Point defects in crystals that contain titanium and their defect formation energy and gap between filled and empty levels

Below you'll find 7 point defects in crystals that contain titanium with their defect formation energy and gap between filled and empty levels. These are calculated values. The method was PBEsol, run in GPAW 26.7.0.

| crystal | crystal structure | defect | defect formation energy (eV) | gap between filled and empty levels (eV) |
|---|---|---|---|---|
| TiSiC2 | R3m | O interstitial, cell of 29 atoms | -1.4 | 1.09 |
| Ba2HfTiO6 | Amm2 | O interstitial, cell of 31 atoms | 1.2 | 2.42 |
| ZrTiO4 | I4_1/a | O interstitial, cell of 25 atoms | 1.7 | 2.84 |
| TiSi5C6 | P3m1 | Si-on-C antisite (site 4 of 6), cell of 48 atoms | 4.0 | 0.00 |
| ZrHfTi2O8 | I-4 | O vacancy (site 2 of 2), cell of 23 atoms | 5.5 | 0.53 |
| Ti2Si3C5 | R3m | Ti vacancy (site 1 of 2), cell of 39 atoms | 7.3 | 0.30 |
| HfTiO4 | P2_1 | Hf vacancy, cell of 23 atoms | 16.3 | 0.00 |

Crystals with a larger gap between filled and empty levels mostly have a lower defect formation energy. It is a tendency, not a strict rule. Compare the O interstitial in ZrTiO4 with the O interstitial in TiSiC2. The O interstitial in ZrTiO4 has the larger gap between filled and empty levels of the two, 2.84 eV against 1.09 eV. Its defect formation energy is still higher, 1.7 eV against -1.4 eV. The Hf vacancy in HfTiO4 comes out with the highest defect formation energy, 16.3 eV. At the other end is the O interstitial in TiSiC2, with -1.4 eV.

These are neutral defects. The energies are given for atoms exchanged with the pure elements.